**Crystals that contain carbon: volume per atom and maximum zone-centre phonon frequency without LO shift**

For 9 crystals that contain carbon, I calculated the volume per atom and maximum zone-centre phonon frequency without LO shift with MACE-MPA-0 in MACE 0.3.16. The results are in the table below.

```
crystal    structure  volume per atom (Å³)  max. phonon at Γ, no LO shift (cm⁻¹)
Ti3CN2          C2/c                  9.68                                   684
Si2CN4        P2_1/m                  9.19                                   946
SnCN2           R-3m                 16.75                                  1962
MnMoCS         P-6m2                 12.08                                   372
Ta2NbC3         Cmcm                 11.27                                   610
Hf5NbC2N4      P-3m1                 11.74                                   571
SiCO4           P2_1                 11.10                                  1208
TaSi2SnC2       Imm2                 14.84                                   665
CoCO3           R-3c                  9.81                                  1125
```

The volume per atom is largest for SnCN2 and smallest for Si2CN4, at 16.75 Å³ and 9.19 Å³. I see no clear relation between the maximum zone-centre phonon frequency without LO shift and the volume per atom in this table.

I should add that these calculations say nothing about whether every one of these crystals can be made. Some are known only on paper.